Crystals of three elements: formation energy, volume per atom, Fermi velocity and density

For 11 crystals of three elements we calculated the formation energy, volume per atom, Fermi velocity and density with r2SCAN+rVV10+SOC, using the unnamed code, and collected the results in the table below.

```json
[
  {"crystal": "ReTeS", "structure": "R3m", "formation energy (eV/atom)": -0.050, "volume per atom (Å³)": 21.092, "mean Fermi velocity (×10⁵ m/s)": 2.643, "density (g/cm³)": 9.08},
  {"crystal": "InAg2Ge", "structure": "P4/mmm", "formation energy (eV/atom)": 0.143, "volume per atom (Å³)": 18.781, "mean Fermi velocity (×10⁵ m/s)": 11.025, "density (g/cm³)": 8.91},
  {"crystal": "AgPd2Sn", "structure": "P-6m2", "formation energy (eV/atom)": -0.164, "volume per atom (Å³)": 19.164, "mean Fermi velocity (×10⁵ m/s)": 7.000, "density (g/cm³)": 9.52},
  {"crystal": "InAg2Sn", "structure": "P4/mmm", "formation energy (eV/atom)": 0.077, "volume per atom (Å³)": 20.600, "mean Fermi velocity (×10⁵ m/s)": 12.010, "density (g/cm³)": 9.05},
  {"crystal": "TaWN2", "structure": "P3m1", "formation energy (eV/atom)": -0.487, "volume per atom (Å³)": 12.292, "mean Fermi velocity (×10⁵ m/s)": 2.649, "density (g/cm³)": 13.27},
  {"crystal": "WMoN2", "structure": "P3m1", "formation energy (eV/atom)": -0.213, "volume per atom (Å³)": 11.613, "mean Fermi velocity (×10⁵ m/s)": 3.735, "density (g/cm³)": 11.00},
  {"crystal": "AgAu2Sn", "structure": "P-6m2", "formation energy (eV/atom)": 0.018, "volume per atom (Å³)": 21.149, "mean Fermi velocity (×10⁵ m/s)": 7.918, "density (g/cm³)": 12.18},
  {"crystal": "InAg2Au", "structure": "P4/mmm", "formation energy (eV/atom)": -0.119, "volume per atom (Å³)": 17.954, "mean Fermi velocity (×10⁵ m/s)": 12.418, "density (g/cm³)": 12.20},
  {"crystal": "La2GaIn", "structure": "P4/mmm", "formation energy (eV/atom)": -0.637, "volume per atom (Å³)": 28.414, "mean Fermi velocity (×10⁵ m/s)": 3.897, "density (g/cm³)": 6.76},
  {"crystal": "Cu2AgSn", "structure": "P-6m2", "formation energy (eV/atom)": 0.219, "volume per atom (Å³)": 17.427, "mean Fermi velocity (×10⁵ m/s)": 9.176, "density (g/cm³)": 8.42},
  {"crystal": "AlWN2", "structure": "P3m1", "formation energy (eV/atom)": -0.769, "volume per atom (Å³)": 11.005, "mean Fermi velocity (×10⁵ m/s)": 2.382, "density (g/cm³)": 9.01}
]
```

Across the table, a higher formation energy tends to go with a higher Fermi velocity. ReTeS and La2GaIn go against this tendency. ReTeS has the higher formation energy of the two (-0.050 eV/atom against -0.637 eV/atom), yet its Fermi velocity (2.643 ×10⁵ m/s) is lower than that of La2GaIn (3.897 ×10⁵ m/s). Likewise, the formation energy of Cu2AgSn (0.219 eV/atom) is higher than the formation energy of InAg2Au (-0.119 eV/atom), whereas the Fermi velocity of Cu2AgSn (9.176 ×10⁵ m/s) is lower than that of InAg2Au (12.418 ×10⁵ m/s).